The table lists the minimum optical phonon frequency and volume per atom of 8 crystals of space group I-4m2, calculated with PET-OMAD-S+D3(BJ) in UPET.

```
crystal,min. optical phonon at Γ (cm⁻¹),volume per atom (Å³)
Al2BSb2As,69,22.430
In5SbAs2P2,35,27.354
Ga2InSb3,39,29.387
ZnCd2Te3,34,30.871
Zn5Te3Se2,41,24.799
Ga4InP5,57,20.520
Ga4InSb5,34,28.615
Al2GaSbAs2,63,24.068
```

- In most pairs of crystals, the one with the larger volume per atom has the lower minimum optical phonon frequency.
- Al2BSb2As breaks the pattern relative to Ga4InP5. Its volume per atom is larger (22.430 Å³ against 20.520 Å³), and still its minimum optical phonon frequency is higher (69 cm⁻¹ against 57 cm⁻¹).
- Of the crystals, 3 contain arsenic. Their mean minimum optical phonon frequency is 56 cm⁻¹, compared with 41 cm⁻¹ for the rest.